This table gives calculated volume per atom, effective hole mass and effective electron mass of 11 crystals that contain indium. The calculations were done with revTPSS in VASP. Not every crystal here is known to exist outside calculations, and this kind of calculation does not show which ones can be made.

```
crystal	structure	volume per atom (Å³)	hole mass (mₑ)	electron mass (mₑ)
Ga3In3WO12	R3	11.5	5.5	0.3
Al3InO6	R3	9.6	2.0	0.3
Y2AlIn3N6	Cm	12.8	0.7	0.1
GaIn3S6	R3	21.3	0.7	0.1
Y3AlInN5	R3m	13.0	0.6	0.4
InAlN2	P3m1	13.1	0.3	0.1
AlGaInP3	P3m1	22.2	0.3	0.1
AlIn4P5	I-4m2	24.7	0.2	0.1
Ga3InAsP3	Cm	22.2	0.2	0.1
Al2In2SbAsP2	Pm	25.8	0.2	0.1
Ga3InSbP3	Cm	23.6	0.1	0.1
```

The largest volume per atom belongs to Al2In2SbAsP2 with 25.8 Å³, the smallest volume per atom to Al3InO6 with 9.6 Å³. Most crystals with a larger volume per atom have a smaller effective hole mass, with some exceptions. Al2In2SbAsP2 and Ga3InSbP3 go against this. Al2In2SbAsP2 has the larger volume per atom (25.8 Å³ against 23.6 Å³), yet its effective hole mass, 0.2 mₑ, is larger than that of Ga3InSbP3, 0.1 mₑ. The 5 crystals that contain phosphorus have a mean volume per atom of 23.7 Å³, the others one of 13.6 Å³.